I calculated the density and volume per atom of 6 crystals of space group Pm-3n that contain silicon with PET-OMAD-S, using UPET, and collect the results in the table below.

```
crystal,density (g/cm³),volume per atom (Å³)
Ta3Si,14.562,16.3
Nb3Si,7.854,16.2
W3Si,16.342,14.7
Mo3Si,9.141,14.3
V3Si,6.000,12.5
Cr3Si,6.866,11.1
```

The volume per atom and the density broadly go together in this table. A larger volume per atom usually comes with a higher density. An exception is Ta3Si: its volume per atom of 16.3 Å³ is larger than that of W3Si (14.7 Å³), but its density is lower, 14.562 g/cm³ compared with 16.342 g/cm³. Dividing the mean atomic mass in u by the volume per atom in Å³ gives the density in u/Å³, and a factor of 1.6605 converts this to g/cm³.